# Fermi velocity, basal-plane phonon-limited resistivity at 300 K, volume per atom and lattice parameter c for crystals of the CdI2 type

The table below lists the Fermi velocity, basal-plane phonon-limited resistivity at 300 K, volume per atom and lattice parameter c of 10 crystals of the CdI2 type, all calculated with r2SCAN in the unnamed code.

| crystal | mean Fermi velocity (×10⁵ m/s) | basal-plane phonon-limited resistivity at 300 K (μΩ cm) | volume per atom (Å³) | c (Å) |
|---|---|---|---|---|
| Al2Cu | 9.765 | 4.07 | 14.3 | 6.20 |
| TaW2 | 7.386 | 4.33 | 16.5 | 2.78 |
| TaMo2 | 7.356 | 4.98 | 16.3 | 2.80 |
| CuPt2 | 4.899 | 6.13 | 14.2 | 6.61 |
| IrRu2 | 6.198 | 7.85 | 13.8 | 6.60 |
| Cu2Rh | 3.766 | 10.83 | 12.4 | 6.27 |
| Cu2Ru | 4.531 | 12.86 | 12.4 | 6.36 |
| Nb2Si | 5.625 | 14.91 | 17.7 | 5.31 |
| TiMo2 | 4.072 | 16.66 | 15.7 | 2.81 |
| Hf2N | 3.380 | 44.10 | 15.5 | 5.16 |

Here the volume per atom and the lattice parameter c tend to move in opposite directions. A case that runs against it is CuPt2, whose volume per atom of 14.2 Å³ exceeds the 12.4 Å³ of Cu2Rh, while its lattice parameter c of 6.61 Å is larger than the value for Cu2Rh, 6.27 Å. Splitting the table helps: the 4 crystals that contain copper average 13.3 Å³ in volume per atom, while the others average 15.9 Å³. The volume per atom is 15.7 Å³ for TiMo2 and 15.5 Å³ for Hf2N, nearly the same. The lattice parameter c, however, is 2.81 Å for the first and 5.16 Å for the second.